For 17 crystals that contain yttrium, the densities of states near the Fermi level shown below come from calculations with PBE, run in SIESTA. The mean atomic mass comes straight from the formula. It is not an output of the calculations.

```
crystal       structure  mean atomic mass (u)  DOS within 0.2 eV of the Fermi level (states/eV per atom)
YB2              P6/mmm                  36.8                                                      0.320
YAl2Si2           P-3m1                  39.8                                                      0.330
YNbBe2Si2         P-3m1                  42.7                                                      0.213
LuYTi2O6         P4/mmm                  45.6                                                      0.375
YCo2B2           I4/mmm                  45.7                                                      0.344
YSi                Cmcm                  58.5                                                      0.532
YSi           rock salt                  58.5                                                      0.888
YGaIn2P4           Pmm2                  64.0                                                      0.456
YCoCu              Imma                  70.5                                                      0.896
YAlPd             P-62m                  74.1                                                      0.720
YGaIn2As4          Pmm2                  86.0                                                      0.496
Y3Ag2            P4/mbm                  96.5                                                      1.422
YGaIn2Sb4          Pmm2                 109.4                                                      0.469
La3Y           P6_3/mmc                 126.4                                                      1.766
LuYCuOs           F-43m                 129.4                                                      0.540
YRuBi      half-Heusler                 133.0                                                      1.304
LuYAu2Bi4          P4mm                 186.7                                                      0.434
```

A rough rule holds in this set. A higher mean atomic mass tends to come with a higher density of states near the Fermi level. Treat it as a tendency only. Not every pair follows the trend. For LuYAu2Bi4 the mean atomic mass is 186.7 u and the density of states near the Fermi level is 0.434 states/eV per atom. For YCoCu they are 70.5 u and 0.896 states/eV per atom. So LuYAu2Bi4 has the higher mean atomic mass, but its density of states near the Fermi level is lower.